## A table of shear modulus, elastic constant C11 and longitudinal speed of sound for crystals of four elements

We calculated the shear modulus, elastic constant C11 and longitudinal speed of sound of 7 crystals of four elements with LDA. The calculations used CP2K 2026.2. The table gives the results.

| crystal | structure | shear modulus (GPa) | C11 (GPa) | longitudinal speed of sound (km/s) |
|---|---|---|---|---|
| InBAsN | P3m1 | 70 | 236 | 5.990 |
| GaIn2Sb2P | I-4m2 | 29 | 100 | 4.138 |
| Ge2SnTe2Se | P3m1 | 29 | 104 | 3.620 |
| Cd4TeSeS2 | P3m1 | 16 | 77 | 3.740 |
| Ge2Sn2TeSe3 | P4/mmm | 38 | 167 | 4.199 |
| Al2GaAs2P | P3m1 | 46 | 149 | 5.977 |
| ScZnInO4 | R3m | 56 | 267 | 6.609 |

ScZnInO4 has the highest longitudinal speed of sound, 6.609 km/s. Ge2SnTe2Se has the lowest longitudinal speed of sound, 3.620 km/s. The shear modulus largely follows the longitudinal speed of sound. Crystals with a higher longitudinal speed of sound mostly show a higher shear modulus. Compare Cd4TeSeS2 with Ge2SnTe2Se. The longitudinal speed of sound of Cd4TeSeS2 is higher, at 3.740 km/s against 3.620 km/s. But its shear modulus is lower, at 16 GPa against 29 GPa.